Table of density of states near the Fermi level and mean nearest-neighbour distance for sheets that contain copper

Listed below are 8 sheets that contain copper together with their density of states near the Fermi level and mean nearest-neighbour distance, as obtained from calculations with PBE in SIESTA 5.4.2.

```
crystal  DOS within 0.2 eV of the Fermi level (states/eV per atom)  mean nearest-neighbour distance (Å)
ZnCuPCl                                                        0.9                                 2.34
CuSnO2                                                         0.3                                 2.05
FeCuCl4                                                        0.6                                 2.43
CuBrCl                                                         1.2                                 2.51
CuSn5O6                                                        0.1                                 2.16
CuO                                                            0.5                                 1.96
FeCuO4                                                         0.3                                 1.86
CuI2                                                           1.5                                 2.81
```

The crystals CuI2 and CuSn5O6 mark the two ends of the range in density of states near the Fermi level, with 1.5 states/eV per atom and 0.1 states/eV per atom, respectively. As a rule, though not without exceptions, a larger mean nearest-neighbour distance is accompanied by a higher density of states near the Fermi level.

A counterexample is provided by CuSn5O6 and CuO. The former has the larger mean nearest-neighbour distance, 2.16 Å as opposed to 1.96 Å, but the lower density of states near the Fermi level, 0.1 states/eV per atom as opposed to 0.5 states/eV per atom. Taken as a group, the 4 crystals that contain oxygen have a mean density of states near the Fermi level of 0.3 states/eV per atom, against 1.1 states/eV per atom for the rest of the table.